Using GPAW with GLLB-SC, the minimum direct gaps were calculated for 8 crystals of space group Pnma, and the results are collected in the table below. A separate method, r2SCAN, was used to relax the crystal structures before these calculations were made. Unlike the other columns, the mean atomic mass was not calculated in the runs but simply worked out from the formula.

```
crystal	minimum direct gap (eV)	mean atomic mass (u)
BaCl2	8.8	69.41
SrH2	7.0	29.88
CaH2	6.6	14.03
BaH2	6.2	46.45
HfO2	6.0	70.16
MgH2	5.8	8.77
TaVO5	3.9	44.56
CsI3	3.3	128.40
```

Of the crystals in the table, BaCl2 has the largest minimum direct gap, at 8.8 eV, and CsI3 has the smallest minimum direct gap, at 3.3 eV. Knowing the mean atomic mass of a crystal here does not say much about its minimum direct gap. The series MgH2 5.8 eV, CaH2 6.6 eV, SrH2 7.0 eV, BaH2 6.2 eV changes only one element, which moves down a group of the periodic table. The minimum direct gap does not change in a single direction along it. Although the mean atomic mass of BaCl2 (69.41 u) is almost equal to that of HfO2 (70.16 u), the minimum direct gap differs clearly: 8.8 eV against 6.0 eV.